UPET calculations with PET-OMat-S gave the elastic constant C12 and formation energy of the 7 crystals that contain manganese set out in the table.

| crystal | structure | C12 (GPa) | formation energy (eV/atom) |
|---|---|---|---|
| MnCoAgGe | F-43m | 109.45 | 0.19 |
| TiVMnCu | P4mm | 105.53 | -0.12 |
| MnFe5Co2Ni2 | P4/mmm | 146.41 | 0.04 |
| VMn2 | CdI2 type | 169.08 | 0.08 |
| MnW | P4/mmm | 234.00 | 0.09 |
| MgMn6AlGa2As3 | P-6m2 | 84.85 | -0.19 |
| MnNi2Si | Heusler | 194.82 | -0.38 |

No obvious pattern links the elastic constant C12 of these crystals to their formation energy. The highest elastic constant C12 in the table belongs to MnW (234.00 GPa), and the lowest to MgMn6AlGa2As3 (84.85 GPa).